This table holds the formation energy, Young's modulus, bulk modulus and density of 12 crystals of space group P6_3/mmc, calculated with PET-MAD-S 1.6 in UPET.

| crystal | formation energy (eV/atom) | Young's modulus (GPa) | bulk modulus (GPa) | density (g/cm³) |
|---|---|---|---|---|
| NaBr | -1.843 | 13 | 17.05 | 2.65 |
| Cs2S | -1.200 | 20 | 18.67 | 4.33 |
| Ti4SiC3 | -0.994 | 327 | 190.52 | 4.56 |
| CdSe | -0.682 | 44 | 52.46 | 5.79 |
| NaSiPb | 0.140 | 29 | 38.63 | 6.00 |
| Zr4SiC3 | -0.981 | 263 | 171.03 | 6.03 |
| Nb2BP | -0.969 | 323 | 191.71 | 6.67 |
| NaAuSe | -0.649 | 33 | 40.95 | 7.19 |
| Zr2RuC | -0.604 | 225 | 174.77 | 7.84 |
| Ga2Mo | 0.268 | 136 | 137.39 | 7.91 |
| Ta3Al3C5 | -0.440 | 345 | 206.47 | 9.24 |
| HfC | -0.875 | 266 | 170.74 | 10.60 |

On the whole, the density is higher where the formation energy is higher. NaSiPb and HfC go against this. NaSiPb has the higher formation energy of the two, 0.140 eV/atom compared with -0.875 eV/atom, but its density, 6.00 g/cm³, is lower than the 10.60 g/cm³ of HfC. HfC has the highest density in the table, 10.60 g/cm³, and NaBr has the lowest density, 2.65 g/cm³.